We calculate the minimum optical phonon frequency and formation energy of 10 crystals of space group P4/mmm with SevenNet-0, using SevenNet, and collect the values in the table below. The column for mean atomic mass comes from the formula alone and not from the calculations.

\begin{tabular}{lrrr}
\hline
crystal & mean atomic mass (u) & min. optical phonon at Γ (cm⁻¹) & formation energy (eV/atom) \\
\hline
HfTiGe2O6 & 46.76 & -300.82 & -2.05 \\
SrZnSn2O6 & 48.64 & -237.51 & -1.55 \\
LiHf2AlO6 & 48.69 & -319.51 & -2.42 \\
NbMoSi4 & 50.20 & 90.58 & -0.50 \\
Lu2ScAlO6 & 51.79 & -262.12 & -3.03 \\
Sr2TaSbO6 & 57.39 & -130.75 & -2.45 \\
Zr2AuSbO6 & 59.72 & -260.61 & -1.91 \\
HfMoN2 & 75.61 & -242.73 & -0.94 \\
Co6WMo & 79.17 & 100.81 & -0.12 \\
La6InHgC2 & 117.29 & 32.28 & -0.36 \\
\hline
\end{tabular}

The formation energy ranges from -3.03 eV/atom for Lu2ScAlO6 to -0.12 eV/atom for Co6WMo. Where the minimum optical phonon frequency is higher, the formation energy is mostly higher too. An exception is Sr2TaSbO6: its minimum optical phonon frequency of -130.75 cm⁻¹ is higher than that of Zr2AuSbO6 (-260.61 cm⁻¹), while its formation energy of -2.45 eV/atom is lower than that of Zr2AuSbO6 (-1.91 eV/atom). Averaged over the 6 crystals that contain oxygen, the formation energy is -2.23 eV/atom, compared with -0.48 eV/atom for the rest.

In the table, a negative frequency denotes an imaginary frequency, and an imaginary frequency shows that the structure is not stable in this form.